### Films with (001) faces: density of states near the Fermi level and mean nearest-neighbour distance

Below are the density of states near the Fermi level and mean nearest-neighbour distance of 9 films with (001) faces. All values were calculated with r2SCAN in GPAW 26.7.0.

```
crystal	crystal structure	film	DOS within 0.2 eV of the Fermi level (states/eV per atom)	mean nearest-neighbour distance (Å)
Au(001)	fcc	10.3 Å	0.252	2.91
CuAg(001)	P4/nmm	21.5 Å	0.281	2.60
Cu(001)	fcc	5.5 Å	0.304	2.51
Sr2CuO4(001)	I4/mmm	12.2 Å	0.367	2.10
Al(001)	fcc	12.0 Å	0.394	2.81
HfTa2Ge6(001)	C222	13.7 Å	0.515	2.67
Pb(001)	–	7 Å, Pb at the surface	0.774	3.48
Mo(001)	bcc	6.3 Å	1.290	2.60
Pt(001)	fcc	5.9 Å	1.711	2.75
```

Comparing the density of states near the Fermi level with the mean nearest-neighbour distance across the table reveals no clear pattern. Taking the 3 crystals that contain copper separately, their mean density of states near the Fermi level is 0.317 states/eV per atom, compared with 0.823 states/eV per atom for the remaining crystals.